The following table lists 8 crystals that contain hafnium together with their formation energy, volume per atom and maximum atomic spin moment, values that were obtained from PBEsol calculations carried out in VASP 6.6.1.

| crystal | structure | formation energy (eV/atom) | volume per atom (Å³) | max. spin moment of an atom (μB) |
|---|---|---|---|---|
| HfCrCuSe4 | P2/m | -0.738 | 19.48 | 2.816 |
| HfCr2CN2 | I4/mmm | -0.604 | 9.90 | 2.347 |
| Sr2HfFeO6 | P4/mmm | -2.759 | 12.17 | 2.311 |
| HfNb2MnP2 | Pmn2_1 | -0.826 | 14.77 | 1.882 |
| HfMnSi | Cmcm | -0.729 | 14.59 | 1.374 |
| Hf2TiVN4 | I4/mmm | -1.724 | 10.32 | 1.171 |
| HfVO4 | P2_1 | -2.971 | 9.82 | 0.990 |
| HfTi2WO8 | P2 | -2.900 | 12.32 | 0.667 |

In most cases, a crystal whose formation energy is higher than that of another also has the larger maximum atomic spin moment of the two, though some pairs depart from this pattern. An exception can be seen in HfMnSi compared with Sr2HfFeO6, since HfMnSi has a higher formation energy (-0.729 eV/atom as opposed to -2.759 eV/atom) but a smaller maximum atomic spin moment (1.374 μB as opposed to 2.311 μB).